**Overview of ionisation energy, minimum direct gap, surface energy and electron affinity in films that contain zinc**

This page collects the ionisation energy, minimum direct gap, surface energy and electron affinity of 14 films that contain zinc, as calculated with r2SCAN in VASP.

| crystal | crystal structure | film | ionisation energy (eV) | minimum direct gap (eV) | surface energy (J/m²) | electron affinity (eV) |
|---|---|---|---|---|---|---|
| Na2HfZnO4(010) | C2/m | 7.8 Å | 4.2 | 2.2 | 1.7 | 2.18 |
| ZnTe(110) | zinc blende | 4.3 Å | 5.6 | 2.8 | 0.3 | 2.90 |
| Zn3SeS2(11-20) | P3m1 | 7.7 Å | 6.2 | 2.8 | 0.5 | 3.40 |
| MgZn2Cd2Te5(11-20) | R3m | 8.9 Å | 5.6 | 2.2 | 0.3 | 3.44 |
| Zn4HgTe5(11-20) | R3m | 6.5 Å | 5.4 | 1.8 | 0.3 | 3.59 |
| ZnSiN2(11-20) | P3m1 | 9.1 Å | 5.2 | 1.4 | 1.1 | 3.79 |
| ZnSn2O3(100) | C2/m | 4.4 Å | 4.8 | 1.0 | 0.6 | 3.80 |
| ZnMoN2(11-20) | P6_3/mmc | 5.8 Å | 4.0 | 0.3 | 2.7 | 3.80 |
| MgZnSe2(10-10) | R-3m | 5.5 Å | 5.2 | 1.4 | 0.4 | 3.93 |
| ZnAsS(010) | Pnma | 3.7 Å | 5.2 | 1.2 | 0.3 | 3.96 |
| Ta2ZnO6(100) | P4_2/mnm | 4.7 Å | 7.9 | 3.9 | 1.1 | 3.99 |
| ZnS(10-10) | P6_3mc | 4.4 Å | 5.1 | 1.1 | 0.9 | 4.00 |
| ZnHg2TeS2(100) | Imm2 | 6.4 Å | 5.7 | 1.5 | 0.3 | 4.23 |
| ZnWO4(001) | P2/c | 12.3 Å | 8.0 | 3.3 | 1.2 | 4.95 |

The minimum direct gap ranges from 0.3 eV for ZnMoN2(11-20) up to 3.9 eV for Ta2ZnO6(100). There is a general tendency here: where the minimum direct gap is larger, the ionisation energy is usually higher as well. This does not hold for Na2HfZnO4(010) and ZnSiN2(11-20). The minimum direct gap of Na2HfZnO4(010) is larger (2.2 eV against 1.4 eV), but its ionisation energy of 4.2 eV is lower than the 5.2 eV of ZnSiN2(11-20). Of the crystals in the table, 4 contain oxygen. Their mean minimum direct gap is 2.6 eV, while that of the others is 1.6 eV.